Calculations with PBEsol in GPAW gave the effective electron masses shown here. The set covers 14 crystals that contain strontium. The column of mean atomic mass needs no calculation. The formula fixes it.

```json
[
  {"crystal": "Sr2HfTiO6 (P4/mbm)", "electron mass (mₑ)": 0.642, "mean atomic mass (u)": 50},
  {"crystal": "BaSrTi2O6 (Amm2)", "electron mass (mₑ)": 0.614, "mean atomic mass (u)": 42},
  {"crystal": "BaSrTi2O6 (Pm)", "electron mass (mₑ)": 0.630, "mean atomic mass (u)": 42},
  {"crystal": "Sr2PdTeO6 (I4/m)", "electron mass (mₑ)": 1.299, "mean atomic mass (u)": 51},
  {"crystal": "Sr2ScBiO6 (C2/c)", "electron mass (mₑ)": 0.542, "mean atomic mass (u)": 53},
  {"crystal": "NaSr2ClO6 (Fm-3m)", "electron mass (mₑ)": 0.546, "mean atomic mass (u)": 33},
  {"crystal": "Sr3ZrTi2O9 (P-3m1)", "electron mass (mₑ)": 0.581, "mean atomic mass (u)": 40},
  {"crystal": "SrHf2PbO6 (P4_2/mcm)", "electron mass (mₑ)": 0.688, "mean atomic mass (u)": 75},
  {"crystal": "BaSrZr2O6 (P4/mmm)", "electron mass (mₑ)": 0.481, "mean atomic mass (u)": 50},
  {"crystal": "NaSr2IO6 (Fm-3m)", "electron mass (mₑ)": 0.471, "mean atomic mass (u)": 42},
  {"crystal": "BaSrTi2O6 (P4mm)", "electron mass (mₑ)": 0.572, "mean atomic mass (u)": 42},
  {"crystal": "BaSrBi4O12 (P2/m)", "electron mass (mₑ)": 0.405, "mean atomic mass (u)": 70},
  {"crystal": "BaSrHfSnO6 (I-4)", "electron mass (mₑ)": 0.375, "mean atomic mass (u)": 62},
  {"crystal": "Ba2SrSn3O9 (Cmmm)", "electron mass (mₑ)": 0.170, "mean atomic mass (u)": 57}
]
```

In this set, the effective electron mass does not follow the mean atomic mass. Of all entries, Sr2PdTeO6 shows the largest effective electron mass, 1.299 mₑ. At the other end is Ba2SrSn3O9, with 0.170 mₑ. Mean effective electron mass: 0.464 mₑ for the 7 crystals that contain barium, 0.681 mₑ for the others. Mean atomic mass: 50 u for Sr2HfTiO6, 51 u for Sr2PdTeO6. Effective electron mass: 0.642 mₑ and 1.299 mₑ. Close in the first, clearly apart in the second.